The table lists the calculated volume per atom, formation energy and density of 20 crystals of two elements, obtained at the HSE06 level with the unnamed plane-wave code. The average atomic mass came from the formula alone, not from the calculations.

<table>
<tr><th>crystal</th><th>structure</th><th>volume per atom (Å³)</th><th>mean atomic mass (u)</th><th>formation energy (eV/atom)</th><th>density (g/cm³)</th></tr>
<tr><td>WO3</td><td>P4/ncc</td><td>13.7</td><td>58.0</td><td>-2.12</td><td>7.02</td></tr>
<tr><td>CoPt3</td><td>Cu3Au type</td><td>14.6</td><td>161.0</td><td>-0.39</td><td>18.29</td></tr>
<tr><td>ZnS</td><td>R3m</td><td>20.0</td><td>48.7</td><td>-0.97</td><td>4.05</td></tr>
<tr><td>Al3Pd2</td><td>P-3m1</td><td>15.9</td><td>58.8</td><td>-0.92</td><td>6.14</td></tr>
<tr><td>IrW</td><td>Pmma</td><td>14.7</td><td>188.0</td><td>-0.33</td><td>21.22</td></tr>
<tr><td>Au5Pt3</td><td>R-3m</td><td>16.6</td><td>196.3</td><td>0.02</td><td>19.68</td></tr>
<tr><td>Nb3Ni</td><td>Pm-3n</td><td>16.1</td><td>84.4</td><td>-0.03</td><td>8.68</td></tr>
<tr><td>PdGe</td><td>zinc blende</td><td>21.7</td><td>89.5</td><td>-0.01</td><td>6.84</td></tr>
<tr><td>Ti3N</td><td>P6_322</td><td>13.6</td><td>39.4</td><td>-1.08</td><td>4.82</td></tr>
<tr><td>CrP</td><td>NiAs type</td><td>11.8</td><td>41.5</td><td>-0.11</td><td>5.85</td></tr>
<tr><td>Lu3N2</td><td>R-3m</td><td>16.8</td><td>110.6</td><td>-1.43</td><td>10.93</td></tr>
<tr><td>RuS2</td><td>rutile</td><td>16.9</td><td>55.1</td><td>-0.33</td><td>5.40</td></tr>
<tr><td>V7Mn</td><td>I4/mmm</td><td>12.6</td><td>51.4</td><td>0.12</td><td>6.78</td></tr>
<tr><td>ZrGa2</td><td>Cmcm</td><td>18.3</td><td>76.9</td><td>-0.51</td><td>6.96</td></tr>
<tr><td>InPd7</td><td>Fm-3m</td><td>15.4</td><td>107.5</td><td>-0.33</td><td>11.58</td></tr>
<tr><td>Pt3Ge</td><td>I4/mcm</td><td>15.1</td><td>164.5</td><td>-0.46</td><td>18.06</td></tr>
<tr><td>TaAl5</td><td>R32</td><td>16.1</td><td>52.6</td><td>-0.24</td><td>5.43</td></tr>
<tr><td>WMo3</td><td>Immm</td><td>15.5</td><td>117.9</td><td>0.00</td><td>12.62</td></tr>
<tr><td>V3Mo</td><td>P4/mmm</td><td>13.6</td><td>62.2</td><td>-0.06</td><td>7.61</td></tr>
<tr><td>TaAg4</td><td>I4/m</td><td>17.3</td><td>122.5</td><td>0.45</td><td>11.78</td></tr>
</table>

No crystal in the table exceeded the volume per atom of PdGe, which came to 21.7 Å³, and none fell below the 11.8 Å³ of CrP. Across these crystals, the mean atomic mass and the volume per atom appeared to vary independently. Averaged over the 3 crystals that contain palladium, the volume per atom came to 17.7 Å³. For the others it was 15.5 Å³.